**Mean nearest-neighbour distances of crystals of space group P4/mmm that contain iridium**

For 17 crystals of space group P4/mmm that contain iridium, we compute the mean nearest-neighbour distances with r2SCAN, using VASP, and collect the results in the table below. The column for mean atomic mass needs no calculation, since the formula alone determines it.

```
crystal,mean nearest-neighbour distance (Å),mean atomic mass (u)
Hg2Ir,2.77,197.80
HfTaIr6,2.75,189.09
HfIr,2.83,185.36
TaNbIr2,2.79,164.57
CuIr,2.64,127.88
La2In8Ir,3.08,126.24
NiIr,2.58,125.46
MnIr,2.66,123.58
Al4GaIr5,2.60,113.88
Al6RhIr5,2.59,102.16
NbCo2Ir,2.63,100.75
Al6CoPtIr4,2.57,98.73
TiCo2Ir,2.59,89.49
Al2CuIrRu2,2.57,85.31
Al4CuIr,2.54,60.62
Al4CoIr,2.47,59.85
Ni3IrSi8,2.34,49.41
```

At 3.08 Å, the mean nearest-neighbour distance of La2In8Ir is the largest mean nearest-neighbour distance in the table. The smallest mean nearest-neighbour distance belongs to Ni3IrSi8, with 2.34 Å. The mean atomic mass and the mean nearest-neighbour distance mostly rise together: a higher mean atomic mass usually comes with a larger mean nearest-neighbour distance. The trend breaks for HfTaIr6 and La2In8Ir. Although the mean atomic mass of HfTaIr6 is higher (189.09 u, compared with 126.24 u for La2In8Ir), the mean nearest-neighbour distance of HfTaIr6 is smaller (2.75 Å, compared with 3.08 Å).